## Density of states near the Fermi level and volume per atom of selected crystals that contain tungsten

For 14 crystals that contain tungsten I calculated density of states near the Fermi level and volume per atom with PBEsol. The runs were done in VASP 6.6.1, and the results are in the table. Unlike the other columns, mean atomic mass follows from the formula and was not calculated.

```
crystal             DOS within 0.2 eV of the Fermi level (states/eV per atom)  volume per atom (Å³)  mean atomic mass (u)
Co2W (cubic Laves)                                                        1.6                11.599                   101
Nb3W (R-3m)                                                               1.1                16.896                   116
Al4NiCuW2 (P4/mmm)                                                        0.8                13.845                    75
Ti4WCN4 (P3m1)                                                            0.6                 9.819                    44
Zr2Ta2ReW (C2/m)                                                          0.6                18.650                   152
TaAl6W (P-6m2)                                                            0.6                15.358                    66
W2Si (I4/mcm)                                                             0.6                14.329                   132
V3WC4 (Pm-3m)                                                             0.5                 9.198                    48
Ti2WN3 (I4/mmm)                                                           0.5                 9.541                    54
Nb2WMoAs4 (Pmm2)                                                          0.5                16.501                    96
TaW2N3 (Cm)                                                               0.4                10.275                    98
W3Mo (Pm-3n)                                                              0.3                15.882                   162
Zr2WMoN4 (Cm)                                                             0.3                10.910                    65
NbWCN (Pm)                                                                0.3                12.634                    76
```

As a rule, mean atomic mass and volume per atom go up together here: a higher mean atomic mass mostly comes with a larger volume per atom. Co2W and TaAl6W do not fit the tendency. The mean atomic mass of Co2W is higher (101 u against 66 u), while its volume per atom is smaller (11.599 Å³ against 15.358 Å³). A further exception is W2Si against Nb2WMoAs4. W2Si has 132 u for mean atomic mass and Nb2WMoAs4 has 96 u, so W2Si has the higher mean atomic mass, while the volume per atom of W2Si (14.329 Å³) is smaller than that of Nb2WMoAs4 (16.501 Å³).